**Crystals of space group Cmmm that contain oxygen and their calculated volumes per atom**

For 10 crystals of space group Cmmm that contain oxygen we calculated the volumes per atom with PET-OMat-S, using UPET 0.3.1, and the results are collected in the table below. The mean atomic mass is not a result of the calculations but follows directly from the formula.

```json
[
  {"crystal": "VInO4", "volume per atom (Å³)": 11.78, "mean atomic mass (u)": 38},
  {"crystal": "ScNbO4", "volume per atom (Å³)": 12.31, "mean atomic mass (u)": 34},
  {"crystal": "KTaO3", "volume per atom (Å³)": 13.78, "mean atomic mass (u)": 54},
  {"crystal": "CoNi3O4", "volume per atom (Å³)": 9.54, "mean atomic mass (u)": 37},
  {"crystal": "TaSO", "volume per atom (Å³)": 15.57, "mean atomic mass (u)": 76},
  {"crystal": "Ta2O5", "volume per atom (Å³)": 14.14, "mean atomic mass (u)": 63},
  {"crystal": "ZrHf2TiO8", "volume per atom (Å³)": 12.27, "mean atomic mass (u)": 52},
  {"crystal": "Ge3SnO8", "volume per atom (Å³)": 10.46, "mean atomic mass (u)": 39},
  {"crystal": "ZrHfO4", "volume per atom (Å³)": 12.89, "mean atomic mass (u)": 56},
  {"crystal": "ReMoO6", "volume per atom (Å³)": 15.10, "mean atomic mass (u)": 47}
]
```

TaSO stands out with the largest volume per atom, 15.57 Å³, whereas the smallest value, 9.54 Å³, is found for CoNi3O4. The volume per atom tends to follow the mean atomic mass, being larger for most crystals whose mean atomic mass is higher. A counterexample is Ge3SnO8, whose mean atomic mass (39 u) is higher than that of ScNbO4 (34 u) but whose volume per atom (10.46 Å³) is smaller than the value for ScNbO4 (12.31 Å³). The comparison of ZrHfO4 and ReMoO6 does not fit the tendency either, since ZrHfO4 has the higher mean atomic mass, 56 u against 47 u, while its volume per atom is smaller, 12.89 Å³ against 15.10 Å³ for ReMoO6. For the 3 crystals that contain tantalum, the mean volume per atom comes to 14.50 Å³, and for the rest it comes to 12.05 Å³.